Calculated bulk modulus, Poisson's ratio, elastic constant C11 and Debye temperature of crystals that contain yttrium

The bulk modulus, Poisson's ratio, elastic constant C11 and Debye temperature of 11 crystals that contain yttrium were computed with MACE 0.3.16, using MACE-MPA-0, and are shown in the following table.

| crystal | structure | bulk modulus (GPa) | Poisson's ratio | C11 (GPa) | elastic Debye temperature (K) |
|---|---|---|---|---|---|
| YScInN3 | I4mm | 145 | 0.234 | 331 | 548.8 |
| YInN2 | P4/mmm | 148 | 0.244 | 304 | 500.1 |
| YZn2 | cubic Laves | 64 | 0.258 | 116 | 296.9 |
| YPbPTe | P4/mmm | 54 | 0.298 | 87 | 213.3 |
| YTaSi2O8 | I-4m2 | 194 | 0.307 | 353 | 584.3 |
| YNbSi2O8 | I-4m2 | 183 | 0.322 | 317 | 606.6 |
| YNbSiGeO8 | I-4m2 | 192 | 0.329 | 333 | 576.4 |
| YHg | CsCl type | 63 | 0.333 | 83 | 180.2 |
| Y4P2S3 | P-6m2 | 70 | 0.339 | 115 | 294.5 |
| YIr5 | P6/mmm | 239 | 0.342 | 329 | 290.3 |
| Y2InSn5 | I4/mmm | 57 | 0.344 | 92 | 189.1 |

The highest Debye temperature in the table belongs to YNbSi2O8, at 606.6 K. The lowest belongs to YHg, at 180.2 K. As a rule, the elastic constant C11 is higher where the Debye temperature is higher, though the rule is not strict. One exception is YInN2. Its Debye temperature is higher than that of YIr5 (500.1 K against 290.3 K), and still its elastic constant C11, at 304 GPa, is lower than that of YIr5, at 329 GPa. Another such case is YNbSi2O8 compared with YScInN3. The Debye temperature of YNbSi2O8, 606.6 K, is higher than the 548.8 K found for YScInN3, yet the elastic constant C11 of YNbSi2O8 (317 GPa) is lower than that of YScInN3 (331 GPa). If we separate the 3 crystals that contain oxygen from the rest, their mean Debye temperature is 589.1 K, against 314.1 K for the rest.